# Point defects in crystals that contain magnesium: calculated maximum shift of a host atom and outward shift of the neighbours

Using Quantum ESPRESSO at the PBEsol level, the maximum shift of a host atom and outward shift of the neighbours were computed for 8 point defects in crystals that contain magnesium, and the table below reports them.

```
crystal    crystal structure                                      defect  max. shift of a host atom (Å)  mean outward shift of neighbours (Å)
Mg3Zn5Te8               Pmm2  Mg vacancy (site 2 of 2), cell of 31 atoms                          0.366                                -0.311
Mg3H2Cl4              I4/mmm  Mg vacancy (6-fold site), cell of 35 atoms                          0.304                                -0.304
MgZn5O6                   Cm   O vacancy (site 5 of 6), cell of 35 atoms                          0.274                                -0.163
Mg                       fcc                Mg vacancy, cell of 26 atoms                          0.031                                -0.031
Mg2SiGeO6                 R3   O vacancy (site 1 of 2), cell of 39 atoms                          0.226                                -0.015
Mg2Ge           antifluorite         Ge-on-Mg antisite, cell of 24 atoms                          0.012                                -0.001
MgZnO2                 P-6m2         Zn-on-Mg antisite, cell of 32 atoms                          0.040                                 0.016
Mg3TeC                 Pm-3m                 C vacancy, cell of 34 atoms                          0.096                                 0.060
```

As a broad tendency, the crystals with a larger maximum shift of a host atom are the ones with a smaller outward shift of the neighbours, though not in every case. The tendency does not hold for the C vacancy in Mg3TeC and the Mg vacancy in Mg. Here the crystal with the larger maximum shift of a host atom is the C vacancy in Mg3TeC (0.096 Å against 0.031 Å), but the outward shift of the neighbours of the C vacancy in Mg3TeC (0.060 Å) is larger than that of the Mg vacancy in Mg (-0.031 Å). Among all entries, the Mg vacancy in Mg3Zn5Te8 shows the largest maximum shift of a host atom and the Ge-on-Mg antisite in Mg2Ge the smallest maximum shift of a host atom, with values of 0.366 Å and 0.012 Å respectively.